**Crystals of three elements, band gaps from calculation**

We report calculated band gaps for 9 crystals of three elements. Calculations used HSE06+SOC in the unnamed code. Unlike the other columns, the mean atomic mass follows from the chemical formula rather than from calculation.

| crystal | band gap (eV) | mean atomic mass (u) |
|---|---|---|
| CsSnI3 (P4/mbm) | 0.2 | 126 |
| LiInTe2 (chalcopyrite) | 2.1 | 94 |
| CdIn2Se4 (I-4) | 1.7 | 94 |
| CsPbCl3 (cubic perovskite) | 1.3 | 89 |
| CsPbF3 (cubic perovskite) | 2.5 | 79 |
| Na3SbSe4 (I-43m) | 2.1 | 63 |
| BaZrO3 (cubic perovskite) | 4.7 | 55 |
| RbZnF3 (cubic perovskite) | 6.3 | 42 |
| NH4Br (P-43m) | 5.4 | 16 |

In most cases the mean atomic mass is lower where the band gap is larger. For LiInTe2 and CsPbCl3 the trend does not hold: LiInTe2 has the larger band gap (2.1 eV, 1.3 eV for CsPbCl3), and its mean atomic mass of 94 u is higher than the 89 u of CsPbCl3. RbZnF3 has the largest band gap in the table (6.3 eV), and CsSnI3 has the smallest band gap (0.2 eV).